**Maximum shift of a host atom and outward shift of the neighbours computed for point defects in crystals that contain germanium**

Calculated quantities: maximum shift of a host atom and outward shift of the neighbours. Set: 9 point defects in crystals that contain germanium. Method: PBE. Program: CP2K.

| crystal | crystal structure | defect | max. shift of a host atom (Å) | mean outward shift of neighbours (Å) |
|---|---|---|---|---|
| Si2Ge3Sn | Cm | Ge-on-Sn antisite (site 2 of 2), cell of 24 atoms | 0.15 | -0.111 |
| SiGe | Cm | Ge-on-Si antisite (site 1 of 5), cell of 30 atoms | 0.05 | 0.047 |
| NiRuGe4 | R-3m | Ni vacancy, cell of 23 atoms | 0.11 | 0.003 |
| Si7Ge | P-43m | Si vacancy (next to 1 Ge and 3 Si), cell of 31 atoms | 0.30 | -0.119 |
| Si3Ge13 | Cm | Si vacancy (site 1 of 2), cell of 31 atoms | 0.30 | -0.191 |
| Ge2N2O | Cmc2_1 | O vacancy, cell of 29 atoms | 0.29 | -0.261 |
| Si4GeSn3 | R3m | Sn-on-Si antisite (site 4 of 4), cell of 32 atoms | 0.19 | 0.136 |
| ZrHfGe2O8 | I-4m2 | Zr-on-Ge antisite (site 2 of 2), cell of 36 atoms | 0.15 | 0.145 |
| SiGeSn2O8 | Cmm2 | O vacancy (site 1 of 4), cell of 23 atoms | 0.53 | -0.142 |

The largest value of maximum shift of a host atom is found for the O vacancy in SiGeSn2O8, the smallest for the Ge-on-Si antisite in SiGe. The two values are 0.53 Å and 0.05 Å. Crystals with a larger outward shift of the neighbours mostly have a smaller maximum shift of a host atom. The Sn-on-Si antisite in Si4GeSn3 and the Ni vacancy in NiRuGe4 deviate from this tendency. The Sn-on-Si antisite in Si4GeSn3 has the larger outward shift of the neighbours of the two (0.136 Å against 0.003 Å), yet its maximum shift of a host atom is larger than that of the Ni vacancy in NiRuGe4 (0.19 Å against 0.11 Å). Splitting the table into the 3 crystals that contain oxygen and the remainder gives mean maximum shifts of a host atom of 0.32 Å and 0.18 Å, respectively.